Computed density, transverse speed of sound and shear modulus for selected crystals that contain tin

The values in the table were not taken from experiment but calculated with rigid-ion Morse in LAMMPS: they gave the density, transverse speed of sound and shear modulus of 7 crystals that contain tin.

```
crystal     structure  density (g/cm³)  transverse speed of sound (km/s)  shear modulus (GPa)
NiSnO3            R3c              6.8                              3.85                  100
SiGeSn2O8        Cmm2              6.2                              4.68                  137
BaSrZrSnO6       P4mm              6.2                              3.96                   97
MgZn3Sn2O8       R-3m              6.1                              2.85                   50
ZrGe2SnO8        C222              5.6                              3.82                   81
MgTiSnO5       Cmc2_1              4.6                              4.03                   74
SnSiO4          F-43m              2.6                              3.00                   23
```

- When the crystals were compared by shear modulus and by density, a higher shear modulus was mostly matched by a higher density.
- This did not hold for SiGeSn2O8 and NiSnO3. Although the shear modulus was higher for SiGeSn2O8 (137 GPa) than for NiSnO3 (100 GPa), the density of SiGeSn2O8 (6.2 g/cm³) was lower than that of NiSnO3 (6.8 g/cm³).
- In this set, the shear modulus ranged from 23 GPa for SnSiO4 to 137 GPa for SiGeSn2O8.